Here we give calculated mean nearest-neighbour distance and formation energy for 8 crystals that contain titanium. All values come from PET-OMat-S runs in UPET.

```
crystal,mean nearest-neighbour distance (Å),formation energy (eV/atom)
TiGe2 (I4/mmm),2.7562,-0.27
Ti6Si2B (P-62m),2.5047,-0.64
Ti2PBr (P-6m2),2.5403,-0.88
TiTaAl2 (I4/mmm),2.8364,-0.33
HfTi3Si8 (C222),2.5557,-0.52
ZrTi2V2N5 (Immm),2.0941,-1.44
Ti4TaNb2Al9 (Pmmm),2.8284,-0.34
TiNb2N3 (P-3m1),2.1743,-1.21
```

Crystals with a higher formation energy tend to have a larger mean nearest-neighbour distance as well. Despite a formation energy of −0.27 eV/atom, higher than the −0.33 eV/atom of TiTaAl2, TiGe2 has a mean nearest-neighbour distance of 2.7562 Å, which is smaller than the 2.8364 Å of TiTaAl2. Of all entries, TiGe2 has the highest formation energy, at −0.27 eV/atom, and ZrTi2V2N5 the lowest, at −1.44 eV/atom.